### Results for crystals that contain arsenic: density, effective electron mass and effective hole mass

This table contains density, effective electron mass and effective hole mass of 11 crystals that contain arsenic. The values come from LDA calculations run in SIESTA. Calculations of this type leave open whether these crystals can all be made. Some of them have so far existed only on paper.

```
crystal	density (g/cm³)	electron mass (mₑ)	hole mass (mₑ)
TaAsO4 (Cmmm)	7.5	0.317	1.729
Nb2SbAsO8 (P1)	5.7	1.998	0.954
Zn2AsI (R3m)	5.4	0.074	0.116
CdSiAs2 (I-42d)	5.2	0.054	0.112
Al2CuAsTe2 (I-4m2)	4.9	0.218	0.251
Al2GaIn2As5 (C2)	4.9	0.049	0.119
BaLiAs (P-6m2)	4.7	0.122	0.135
Al3Ga4As7 (C2)	4.7	0.068	0.150
Ga4InAsP4 (R3m)	4.6	0.114	0.189
MgSiAs2 (I-42d)	3.6	0.336	0.222
Al4AsP3 (P3m1)	2.8	0.332	0.374
```

TaAsO4 has the largest effective hole mass, at 1.729 mₑ. CdSiAs2 has the smallest, at 0.112 mₑ. Crystals with a larger effective hole mass tend to have a larger effective electron mass as well. The tendency does not hold for TaAsO4 compared with MgSiAs2. With effective hole mass values of 1.729 mₑ and 0.222 mₑ, their effective electron masses are 0.317 mₑ and 0.336 mₑ, so the effective electron mass of TaAsO4 is smaller.